# Calculated volume per atom, density and band gap of crystals that contain phosphorus

For 14 crystals that contain phosphorus, the volume per atom, density and band gap were calculated with r2SCAN in the unnamed code and are given below. The mean atomic mass is not a result of the calculations. It follows from the formula.

```json
[
  {"crystal": "B2P (P6_3/mmc)", "mean atomic mass (u)": 17.53, "volume per atom (Å³)": 9.26, "density (g/cm³)": 3.14, "band gap (eV)": 0.0},
  {"crystal": "CuP (rock salt)", "mean atomic mass (u)": 47.26, "volume per atom (Å³)": 13.96, "density (g/cm³)": 5.62, "band gap (eV)": 0.0},
  {"crystal": "MoP (WC type)", "mean atomic mass (u)": 63.46, "volume per atom (Å³)": 14.42, "density (g/cm³)": 7.31, "band gap (eV)": 0.0},
  {"crystal": "NbP2 (cubic Laves)", "mean atomic mass (u)": 51.62, "volume per atom (Å³)": 14.43, "density (g/cm³)": 5.94, "band gap (eV)": 0.0},
  {"crystal": "NaFe2P2 (P-3m1)", "mean atomic mass (u)": 39.33, "volume per atom (Å³)": 15.65, "density (g/cm³)": 4.17, "band gap (eV)": 0.0},
  {"crystal": "LaRu2P2 (I4/mmm)", "mean atomic mass (u)": 80.60, "volume per atom (Å³)": 17.75, "density (g/cm³)": 7.54, "band gap (eV)": 0.0},
  {"crystal": "GaP (Cmcm)", "mean atomic mass (u)": 50.35, "volume per atom (Å³)": 18.47, "density (g/cm³)": 4.53, "band gap (eV)": 0.0},
  {"crystal": "LaPd3P (I-43m)", "mean atomic mass (u)": 97.83, "volume per atom (Å³)": 18.63, "density (g/cm³)": 8.72, "band gap (eV)": 0.0},
  {"crystal": "Ge2P3 (P-3m1)", "mean atomic mass (u)": 47.64, "volume per atom (Å³)": 19.31, "density (g/cm³)": 4.10, "band gap (eV)": 0.0},
  {"crystal": "SnP2 (P6/mmm)", "mean atomic mass (u)": 60.22, "volume per atom (Å³)": 19.92, "density (g/cm³)": 5.02, "band gap (eV)": 0.0},
  {"crystal": "Cd2P3 (P-3m1)", "mean atomic mass (u)": 63.55, "volume per atom (Å³)": 22.70, "density (g/cm³)": 4.65, "band gap (eV)": 0.0},
  {"crystal": "Ga2SbP (P-4m2)", "mean atomic mass (u)": 73.05, "volume per atom (Å³)": 24.29, "density (g/cm³)": 4.99, "band gap (eV)": 0.6},
  {"crystal": "Ca3P2 (P-3m1)", "mean atomic mass (u)": 36.44, "volume per atom (Å³)": 26.52, "density (g/cm³)": 2.28, "band gap (eV)": 1.7},
  {"crystal": "Sn2P (rutile)", "mean atomic mass (u)": 89.46, "volume per atom (Å³)": 28.01, "density (g/cm³)": 5.30, "band gap (eV)": 0.0}
]
```

Across the table, density and mean atomic mass largely rise together. CuP has a higher density than Cd2P3, 5.62 g/cm³ against 4.65 g/cm³, but a lower mean atomic mass, 47.26 u against 63.55 u. This runs against the trend. For Cd2P3, the heavier atoms are more than offset by the larger volume per atom (22.70 Å³ against 13.96 Å³ for CuP). As a result Cd2P3 has the lower density. NbP2 versus Ga2SbP is a further counterexample: the density is higher for NbP2 (5.94 g/cm³ against 4.99 g/cm³), whereas the mean atomic mass is lower for NbP2 (51.62 u against 73.05 u). Ga2SbP has the heavier atoms but is the less dense of the two, because they take up more room: 24.29 Å³ per atom against 14.43 Å³ for NbP2. LaPd3P has the highest density in the table (8.72 g/cm³), and Ca3P2 has the lowest density (2.28 g/cm³).